**A table of net spin moments per atom for crystals that contain lanthanum**

We calculated the net spin moments per atom of 9 crystals that contain lanthanum with PBEsol. The calculations used Quantum ESPRESSO. The table gives the results. The mean atomic mass follows directly from the composition. It is not computed.

```
crystal             structure  mean atomic mass (u)  net moment per atom (μB)
La4NiCuO8                Cmmm                    58                      0.06
La3Al2FeO9               Cmmm                    45                      0.08
La2Zn2CoNi7             P-6m2                    73                      0.15
SrLa2FeO6                 R-3                    52                      0.20
CaLa2FeO6                 R-3                    47                      0.20
BaLa2FeO6                 R-3                    57                      0.20
Ba2LaRuO6                 R-3                    61                      0.30
Ba2LaCo3O7               Pmmm                    54                      0.53
LaCrO3       cubic perovskite                    48                      0.60
```

The net spin moment per atom is largest for LaCrO3, at 0.60 μB, and smallest for La4NiCuO8, at 0.06 μB. Here, knowing the net spin moment per atom says little about the mean atomic mass.